**Calculated minimum direct gap and Poisson's ratio of crystals with the cubic perovskite structure**

For 10 crystals with the cubic perovskite structure, the minimum direct gap and Poisson's ratio given below were calculated with LDA using Quantum ESPRESSO.

```
crystal  minimum direct gap (eV)  Poisson's ratio
LiSrH3                     2.541           0.1045
BaLiH3                     2.303           0.1235
KTaO3                      2.740           0.2425
BaZrO3                     3.348           0.2527
SiPbO3                     3.080           0.2533
CsCaCl3                    5.450           0.2795
PbTiO3                     1.548           0.2813
RbCaCl3                    5.078           0.2947
TaAgO3                     2.181           0.3250
CaTlCl3                    4.063           0.3250
```

The Poisson's ratio of CsCaCl3 (0.2795) is close to that of PbTiO3 (0.2813), while the minimum direct gap is 5.450 eV and 1.548 eV respectively. The minimum direct gap of these crystals shows no clear dependence on their Poisson's ratio. The 3 crystals that contain calcium have a mean Poisson's ratio of 0.2997, the others one of 0.2261.